# Calculated substitution energy and density of states near the Fermi level for barium-doped crystals

The table lists the substitution energy and density of states near the Fermi level of 8 barium-doped crystals. We calculate all values with PBEsol in VASP.

| crystal | crystal structure | defect | substitution energy (eV) | DOS within 0.4 eV of the Fermi level (states/eV per atom) |
|---|---|---|---|---|
| CsRbSb2O6 | Fm-3m | Ba-doped, cell of 40 atoms | −4.93 | 0.061 |
| K2Ag8Te3Se3 | Pmm2 | Ba-doped, cell of 32 atoms | −1.92 | 0.288 |
| SrAl4 | I4/mmm | Ba-doped, cell of 25 atoms | −0.07 | 0.292 |
| Sr2TiTaO6 | P4/mmm | Ba-doped, cell of 40 atoms | 0.19 | 0.200 |
| CaLi2 | cubic Laves | Ba-doped, cell of 24 atoms | 0.21 | 0.775 |
| SrAg2Si2 | I4/mmm | Ba-doped, cell of 25 atoms | 0.25 | 0.312 |
| CsRb3 | Fm-3m | Ba-doped, cell of 32 atoms | 0.61 | 0.992 |
| Ta | bcc | Ba-doped, cell of 32 atoms | 4.12 | 1.226 |

As a rule, the table shows a higher density of states near the Fermi level for crystals whose substitution energy is higher. The trend breaks for Ba-doped Sr2TiTaO6 and Ba-doped K2Ag8Te3Se3. Although the substitution energy of Ba-doped Sr2TiTaO6 is higher (0.19 eV, compared with −1.92 eV for Ba-doped K2Ag8Te3Se3), the density of states near the Fermi level of Ba-doped Sr2TiTaO6 is lower (0.200 states/eV per atom, compared with 0.288 states/eV per atom). Of all the crystals here, Ba-doped Ta shows the highest density of states near the Fermi level, at 1.226 states/eV per atom, while Ba-doped CsRbSb2O6 shows the lowest density of states near the Fermi level, at 0.061 states/eV per atom. The 3 crystals that contain strontium have a mean density of states near the Fermi level of 0.268 states/eV per atom, while the others average 0.668 states/eV per atom. All defects here are neutral. Their energies refer to atoms exchanged with the pure elements.